Calculated substitution energy and density of states near the Fermi level of tin-doped crystals

This data set lists the substitution energy and density of states near the Fermi level of 15 tin-doped crystals, all calculated with PBEsol in VASP 6.6.1.

| crystal | crystal structure | defect | substitution energy (eV) | DOS within 0.4 eV of the Fermi level (states/eV per atom) |
|---|---|---|---|---|
| Cu3SbS4 | I-42m | Sn-doped, cell of 32 atoms | −1.0 | 0.32 |
| Pt2PbO4 | P-1 | Sn-doped, cell of 28 atoms | −0.9 | 0.22 |
| CsEuSi4 | Pmmm | Sn-doped, cell of 24 atoms | −0.2 | 1.42 |
| Li3Ga2 | R-3m | Sn-doped, cell of 35 atoms | −0.1 | 0.17 |
| In7Sb2As5 | C2/m | Sn-doped, cell of 28 atoms | 0.1 | 0.50 |
| Ga2AsN | R3m | Sn-doped, cell of 28 atoms | 0.3 | 0.15 |
| Ga3AlAs4 | Pm-3m | Sn-doped, cell of 32 atoms | 0.4 | 0.46 |
| In4BSb3As2 | R3m | Sn-doped, cell of 30 atoms | 0.4 | 0.15 |
| In2AsN | R3m | Sn-doped, cell of 28 atoms | 0.5 | 0.21 |
| Al2Cu | Immm | Sn-doped, cell of 27 atoms | 0.9 | 0.34 |
| NbAl3 | I4/mmm | Sn-doped, cell of 36 atoms | 0.9 | 0.18 |
| Hf6Ni16Ge7 | Fm-3m | Sn-doped, cell of 29 atoms | 1.0 | 0.60 |
| Hf2SiGeTe2 | P-4m2 | Sn-doped, cell of 24 atoms | 3.5 | 0.28 |
| Ti2AlN | P6_3/mmc | Sn-doped, cell of 32 atoms | 4.1 | 0.43 |
| Zr2TaC2N | I4/mmm | Sn-doped, cell of 30 atoms | 5.6 | 0.29 |

No clear trend connects the density of states near the Fermi level with the substitution energy here.